## Table of degree of spin polarisation near the Fermi level, density of states near the Fermi level and net spin moment per atom, crystals that contain cobalt

Below, 17 crystals that contain cobalt with their degree of spin polarisation near the Fermi level, density of states near the Fermi level and net spin moment per atom, each value calculated at the PBEsol level in Quantum ESPRESSO 7.5.

\begin{tabular}{lrrr}
\hline
crystal & degree of spin polarisation (\%) & DOS within 0.2 eV of the Fermi level (states/eV per atom) & net moment per atom (μB) \\
\hline
Fe2Co2Ni (I4mm) & 76.0 & 1.25 & 1.86 \\
Co2Pd (Immm) & 75.4 & 1.11 & 1.29 \\
Li2VCoS4 (C2/m) & 74.2 & 0.40 & 0.25 \\
CoNi (Fd-3m) & 74.2 & 1.07 & 1.13 \\
CoNi2Pt (R-3m) & 71.6 & 1.21 & 0.85 \\
ZnCo3PdPt3 (P4mm) & 66.3 & 1.00 & 0.87 \\
Fe2Co3Ni3 (P4mm) & 59.2 & 0.77 & 1.49 \\
CoNiCu2 (P4mm) & 56.0 & 0.70 & 0.54 \\
CoNi3Pt4 (P4mm) & 55.8 & 1.31 & 0.68 \\
GaCo (R-3m) & 48.6 & 0.76 & 0.39 \\
Co3NiRu (R3m) & 39.4 & 1.22 & 1.04 \\
MnCoPt6 (P4/mmm) & 26.7 & 1.21 & 0.93 \\
TiCo2Sn (Heusler) & 25.0 & 0.44 & 0.50 \\
TlCo2Se2 (I4/mmm) & 24.5 & 0.72 & 0.36 \\
La2ZrCoO6 (P4/mmm) & 21.5 & 0.18 & 0.04 \\
Co2IrMo (P4/mmm) & 10.4 & 0.88 & 0.16 \\
VCo2Ir2Ge (P-6m2) & 7.2 & 0.92 & 0.22 \\
\hline
\end{tabular}

Of all entries, Fe2Co2Ni has the largest net spin moment per atom, at 1.86 μB. La2ZrCoO6 has the smallest, at 0.04 μB. Crystals with a higher degree of spin polarisation near the Fermi level tend to have a larger net spin moment per atom as well, though not without exceptions. The tendency breaks for Li2VCoS4 and MnCoPt6. Although the degree of spin polarisation near the Fermi level of Li2VCoS4 (74.2 %) is higher than that of MnCoPt6 (26.7 %), the net spin moment per atom of Li2VCoS4 (0.25 μB) is smaller than that of MnCoPt6 (0.93 μB).